Here we collect 9 crystals that contain carbon and list their mean nearest-neighbour distance, band gap, bulk modulus and Grüneisen parameter. All values were calculated with PBE, using VASP.

| crystal | structure | mean nearest-neighbour distance (Å) | band gap (eV) | bulk modulus (GPa) | Grüneisen parameter at 300 K |
|---|---|---|---|---|---|
| HfC | rock salt | 2.32 | 0.00 | 241 | 1.633 |
| NbC | rock salt | 2.25 | 0.00 | 302 | 2.052 |
| TaC | rock salt | 2.24 | 0.00 | 326 | 2.103 |
| TiC | rock salt | 2.17 | 0.00 | 250 | 1.593 |
| Si7C | P-43m | 2.14 | 0.00 | 104 | 0.476 |
| SiC | zinc blende | 1.90 | 1.37 | 212 | 0.735 |
| Be2C | antifluorite | 1.88 | 1.16 | 201 | 1.301 |
| Si3C5 | P-43m | 1.75 | 1.38 | 238 | 0.873 |
| SiC7 | P-43m | 1.63 | 2.66 | 334 | 0.870 |

- The largest Grüneisen parameter in the table belongs to TaC, at 2.103, and the smallest to Si7C, at 0.476.
- You will see that Grüneisen parameter and mean nearest-neighbour distance tend to rise together: where the Grüneisen parameter is larger, the mean nearest-neighbour distance is mostly larger as well.
- The tendency does not hold everywhere. Take Si3C5 and Si7C: Si3C5 has the larger Grüneisen parameter, 0.873 against 0.476, but its mean nearest-neighbour distance of 1.75 Å is smaller than the 2.14 Å of Si7C.
- TaC and HfC form another exception. TaC has the larger Grüneisen parameter (2.103 against 1.633), yet its mean nearest-neighbour distance is smaller, with 2.24 Å compared with 2.32 Å for HfC.
- It helps to group the crystals. Those that contain silicon, 4 in all, have a mean Grüneisen parameter of 0.738, while the others come to 1.736.

Band gaps calculated with PBE are usually smaller than measured ones.